Calculated lattice parameter a, density of states near the Fermi level, density and Fermi velocity for crystals of space group P2/m that contain copper

The table lists lattice parameter a, density of states near the Fermi level, density and Fermi velocity for 9 crystals of space group P2/m that contain copper, calculated at the PBE level with CP2K 2026.2.

```
crystal   a (Å)  DOS within 0.2 eV of the Fermi level (states/eV per atom)  density (g/cm³)  mean Fermi velocity (×10⁵ m/s)
Al2NiCu  4.3443                                                        0.4             5.57                           6.592
Al2CoCu  4.2609                                                        0.6             5.69                           4.095
Al2CuRh  4.3180                                                        0.3             6.54                           6.845
AlInCu2  4.5188                                                        0.3             6.80                          10.201
AlNiCu2  4.2472                                                        0.4             7.19                           5.304
AlCoCu2  4.0698                                                        0.6             7.35                           3.835
AlCu2Ag  4.5813                                                        0.3             7.55                           9.313
Al2CuPt  4.4506                                                        0.3             9.01                           7.299
AlCu2Pt  4.4020                                                        0.3            10.64                           6.564
```

The lattice parameters a span 4.0698 Å (AlCoCu2) to 4.5813 Å (AlCu2Ag). The Fermi velocity tends to follow the lattice parameter a: a larger lattice parameter a usually comes with a higher Fermi velocity. Compare AlCu2Pt with Al2CuRh: the lattice parameter a is 4.4020 Å against 4.3180 Å, while the Fermi velocity is 6.564 ×10⁵ m/s against 6.845 ×10⁵ m/s, so the Fermi velocity of AlCu2Pt is lower despite its larger lattice parameter a.